Crystals of space group Cm that contain chlorine, with calculated volume per atom, density and band gap

The table below gives volume per atom, density and band gap for 15 crystals of space group Cm that contain chlorine, calculated with PBEsol using VASP. No calculation went into the mean atomic mass. It is derived from the formula of each crystal.

```json
[
  {"crystal": "In4I2BrCl", "mean atomic mass (u)": 103.6, "volume per atom (Å³)": 32.1, "density (g/cm³)": 5.4, "band gap (eV)": 0.9},
  {"crystal": "Cs4Sb3Cl3", "mean atomic mass (u)": 100.3, "volume per atom (Å³)": 46.0, "density (g/cm³)": 3.6, "band gap (eV)": 0.0},
  {"crystal": "Cs4As3Cl3", "mean atomic mass (u)": 86.3, "volume per atom (Å³)": 40.3, "density (g/cm³)": 3.6, "band gap (eV)": 0.5},
  {"crystal": "Bi2Sb2P3Cl3", "mean atomic mass (u)": 86.1, "volume per atom (Å³)": 28.5, "density (g/cm³)": 5.0, "band gap (eV)": 0.0},
  {"crystal": "La3Al2Ga2Cl", "mean atomic mass (u)": 80.7, "volume per atom (Å³)": 23.6, "density (g/cm³)": 5.7, "band gap (eV)": 0.0},
  {"crystal": "Cs2Ge2Br3Cl3", "mean atomic mass (u)": 75.7, "volume per atom (Å³)": 31.9, "density (g/cm³)": 3.9, "band gap (eV)": 0.7},
  {"crystal": "Cs4P3Cl3", "mean atomic mass (u)": 73.1, "volume per atom (Å³)": 38.6, "density (g/cm³)": 3.1, "band gap (eV)": 0.6},
  {"crystal": "Rb2Cu2Br3Cl3", "mean atomic mass (u)": 64.4, "volume per atom (Å³)": 25.7, "density (g/cm³)": 4.2, "band gap (eV)": 0.0},
  {"crystal": "Co2NiAs2Cl2", "mean atomic mass (u)": 56.8, "volume per atom (Å³)": 15.7, "density (g/cm³)": 6.0, "band gap (eV)": 0.0},
  {"crystal": "Cs3Mg3BrCl8", "mean atomic mass (u)": 55.7, "volume per atom (Å³)": 27.3, "density (g/cm³)": 3.4, "band gap (eV)": 4.6},
  {"crystal": "LiCu2Ag2Cl5", "mean atomic mass (u)": 52.7, "volume per atom (Å³)": 20.9, "density (g/cm³)": 4.2, "band gap (eV)": 0.8},
  {"crystal": "Ca2Si2AsP2Cl3", "mean atomic mass (u)": 38.0, "volume per atom (Å³)": 23.9, "density (g/cm³)": 2.6, "band gap (eV)": 0.0},
  {"crystal": "Ca2Fe2BrClO4", "mean atomic mass (u)": 37.1, "volume per atom (Å³)": 16.1, "density (g/cm³)": 3.8, "band gap (eV)": 0.0},
  {"crystal": "Na2LiSc3N3Cl3", "mean atomic mass (u)": 28.0, "volume per atom (Å³)": 15.4, "density (g/cm³)": 3.0, "band gap (eV)": 3.4},
  {"crystal": "Na2BrClO6", "mean atomic mass (u)": 25.7, "volume per atom (Å³)": 16.1, "density (g/cm³)": 2.7, "band gap (eV)": 3.8}
]
```

As a rule, the mean atomic mass is higher where the volume per atom is larger. This is a tendency, not a strict law. Cs4P3Cl3 and Bi2Sb2P3Cl3 go against this tendency. Cs4P3Cl3 has the larger volume per atom of the two (38.6 Å³ against 28.5 Å³), yet its mean atomic mass (73.1 u) is lower than that of Bi2Sb2P3Cl3 (86.1 u).

Likewise, the volume per atom of Cs3Mg3BrCl8 (27.3 Å³) is larger than the volume per atom of La3Al2Ga2Cl (23.6 Å³), whereas the mean atomic mass of Cs3Mg3BrCl8 (55.7 u) is lower than that of La3Al2Ga2Cl (80.7 u). Down one group of the periodic table, with everything else unchanged, the volume per atom rises step by step: Cs4P3Cl3 38.6 Å³, Cs4As3Cl3 40.3 Å³, Cs4Sb3Cl3 46.0 Å³. Averaging the volume per atom over the 5 crystals that contain caesium gives 36.8 Å³. The same average over the other crystals gives 21.8 Å³.